Calculations with PET-MAD-S 1.6 in UPET 0.3.1 were carried out for 15 point defects in crystals that contain silver, and the resulting maximum shift of a host atom and defect formation energy are tabulated below.

```
crystal      crystal structure                                                       defect  max. shift of a host atom (Å)  defect formation energy (eV)
Cs2AgSbCl6               Fm-3m                            Cs interstitial, cell of 31 atoms                           2.42                          -0.2
NaAg2              cubic Laves                             N interstitial, cell of 25 atoms                           0.40                           2.5
AgBr                 rock salt                            Ag interstitial, cell of 33 atoms                           0.32                           1.4
In2CuAgS4                P-4m2                                 In vacancy, cell of 31 atoms                           0.28                           3.7
RbAgF3        cubic perovskite                                  F vacancy, cell of 34 atoms                           0.28                           2.3
GaAgSbCl                   R3m                                 Ag vacancy, cell of 27 atoms                           0.27                          -0.3
BaAg4Sb2                  R-3m                  Ag vacancy (10-fold site), cell of 27 atoms                           0.18                           0.3
K2Ag2TeSe                 P4mm    K vacancy (next to 4 Ag, 4 Se and 1 Te), cell of 23 atoms                           0.16                           2.4
CaAg                      Cmcm                          Ag-on-Ca antisite, cell of 24 atoms                           0.16                           0.6
Al2AgPd                Heusler                                 Ag vacancy, cell of 31 atoms                           0.16                          -0.4
Al3Cu3AgPt5               P2/m  Cu-on-Al antisite (next to 4 Cu and 8 Pt), cell of 24 atoms                           0.12                           1.7
CuAg11Sn4                 Fmm2                   Sn vacancy (site 1 of 2), cell of 31 atoms                           0.12                           1.0
SrAg2                     Imma                                 Ag vacancy, cell of 23 atoms                           0.12                           0.3
LiAgIr2O6                   R3                                 Li vacancy, cell of 39 atoms                           0.11                           3.7
ScAlAg2                Heusler                                 Al vacancy, cell of 31 atoms                           0.02                           2.0
```

For the 3 crystals that contain antimony, the defect formation energy averages -0.1 eV. The remaining crystals average 1.8 eV. The maximum shift of a host atom and the defect formation energy appear to vary independently of each other in this set. The defect energies are for neutral defects, with atoms exchanged with the pure elements.